We used MACE with MACE-MPA-0 to calculate the density, lattice parameter a and minimum optical phonon frequency of 10 crystals of the Cu3Au type. The table shows what came out.

| crystal | density (g/cm³) | a (Å) | min. optical phonon at Γ (cm⁻¹) |
|---|---|---|---|
| FeCo3 | 8.5 | 3.5629 | 138.0 |
| HgSb3 | 8.7 | 4.7559 | −73.3 |
| NaPb3 | 9.0 | 4.9230 | 46.8 |
| Cu3Pd | 9.5 | 3.7245 | 138.2 |
| LaPd3 | 9.9 | 4.2508 | 78.4 |
| NbRu3 | 10.9 | 3.9209 | 65.5 |
| Cu3Au | 11.8 | 3.7889 | 109.8 |
| Pt3Sn | 17.5 | 4.0580 | 81.5 |
| TaW3 | 17.6 | 4.1036 | 35.1 |
| GaIr3 | 18.4 | 3.8817 | 55.8 |

We looked for a link between the minimum optical phonon frequency and the density, but in this table there is no clear one.

Some frequencies in the table are negative. That is the usual way of listing imaginary frequencies, and it tells us the structure is not stable in this form.